Recorded below are the maximum gap near the Fermi level and maximum atomic spin moment of 10 point defects in crystals that contain lanthanum. Every value was calculated with PBE using SIESTA 5.4.2. The crystal structures had been relaxed beforehand with PBEsol.

| crystal | crystal structure | defect | max. gap near the Fermi level (eV) | max. spin moment of an atom (μB) |
|---|---|---|---|---|
| LaSc2RuO6 | R3 | N-doped, cell of 40 atoms | 0.81 | 1.162 |
| LaYTa2O8 | P2 | W-doped, cell of 24 atoms | 2.98 | 0.664 |
| LaYNb2O8 | C2 | Y-on-Nb antisite (site 1 of 2), cell of 24 atoms | 3.46 | 0.401 |
| LaNbO4 | C2/c | Nb interstitial, cell of 25 atoms | 2.35 | 0.393 |
| LaYO3 | P3m1 | Y vacancy, cell of 29 atoms | 4.09 | 0.383 |
| La5YO9 | R3 | La vacancy (site 3 of 3), cell of 29 atoms | 4.02 | 0.306 |
| La2O3 | P-3m1 | La vacancy, cell of 29 atoms | 3.99 | 0.291 |
| LaYAl2O6 | R32 | Y vacancy, cell of 39 atoms | 4.57 | 0.267 |
| LaLuSi2O7 | C2 | 16.7% Al | 4.74 | 0.174 |
| NaLaScNbO6 | C2/m | Ba-doped, cell of 40 atoms | 3.05 | 0.174 |

The maximum gap near the Fermi level and the maximum atomic spin moment broadly run against each other: crystals whose maximum gap near the Fermi level is larger mostly have a smaller maximum atomic spin moment. The Y vacancy in LaYO3 and Ba-doped NaLaScNbO6 do not fit the pattern. With 4.09 eV, the Y vacancy in LaYO3 has a larger maximum gap near the Fermi level than Ba-doped NaLaScNbO6 with 3.05 eV, yet the maximum atomic spin moment of the Y vacancy in LaYO3 (0.383 μB) is larger than that of Ba-doped NaLaScNbO6 (0.174 μB).